Computed defect formation energy and outward shift of the neighbours across a set of point defects in crystals that contain sulfur

All values of defect formation energy and outward shift of the neighbours in this table come from r2SCAN+D3(BJ) calculations performed with VASP on 10 point defects in crystals that contain sulfur.

| crystal | crystal structure | defect | defect formation energy (eV) | mean outward shift of neighbours (Å) |
|---|---|---|---|---|
| Hf3SeS5 | P3m1 | Hf vacancy (site 2 of 3), cell of 35 atoms | 9.992 | 0.00 |
| HfSnSe3S | P3m1 | Hf vacancy, cell of 23 atoms | 8.047 | -0.03 |
| ScTaS6 | Pm | Sc vacancy, cell of 31 atoms | 7.175 | -0.09 |
| TiMoSeS3 | P3m1 | Se-on-S antisite (site 2 of 3), cell of 24 atoms | 0.380 | 0.03 |
| Hf2TeSe2S | P3m1 | Se-on-Te antisite, cell of 24 atoms | -0.932 | -0.04 |
| TaWSeS3 | P3m1 | W-on-Ta antisite, cell of 24 atoms | 0.806 | -0.03 |
| Mo2Se3S | P3m1 | Se-on-S antisite, cell of 24 atoms | 0.400 | 0.03 |
| Nb2ReMoS8 | Pmm2 | Mo-on-Nb antisite (site 1 of 2), cell of 24 atoms | 0.554 | -0.03 |
| Sb4Se3S3 | P2_1/m | Sb vacancy (next to 3 S and 3 Se), cell of 39 atoms | 2.837 | 0.06 |
| NbMo3S8 | Pmm2 | Nb-on-Mo antisite (site 2 of 3), cell of 24 atoms | -0.611 | 0.03 |

Comparing the outward shift of the neighbours with the defect formation energy across the table reveals no systematic trend. Defect energies are for neutral defects, with atoms exchanged with the pure elements.